# Overview of Fermi velocity, density of states near the Fermi level and mean nearest-neighbour distance for crystals of space group R-3m

Below are 12 crystals of space group R-3m with their Fermi velocity, density of states near the Fermi level and mean nearest-neighbour distance, as calculated in VASP 6.6.1 with PBEsol.

| crystal | mean Fermi velocity (×10⁵ m/s) | DOS within 0.2 eV of the Fermi level (states/eV per atom) | mean nearest-neighbour distance (Å) |
|---|---|---|---|
| PtGeO2 | 4.35 | 0.422 | 2.03 |
| AlWN2 | 6.88 | 0.246 | 2.04 |
| RuMoN2 | 4.75 | 0.673 | 2.13 |
| AlSbN2 | 5.42 | 0.167 | 2.19 |
| LuNbO2 | 6.12 | 0.398 | 2.24 |
| NiGe | 4.33 | 0.665 | 2.48 |
| In2PN | 6.91 | 0.289 | 2.48 |
| LiCoTe2 | 2.73 | 0.506 | 2.65 |
| Pd | 2.35 | 2.244 | 2.73 |
| NbRu | 4.33 | 1.240 | 2.75 |
| MgAu | 10.49 | 0.331 | 2.79 |
| LiGaTe2 | 4.70 | 0.374 | 2.85 |

LiGaTe2 comes out with the largest mean nearest-neighbour distance, at 2.85 Å, while PtGeO2 has the smallest mean nearest-neighbour distance, at 2.03 Å. Sorting by density of states near the Fermi level does not bring the mean nearest-neighbour distance into any recognisable order.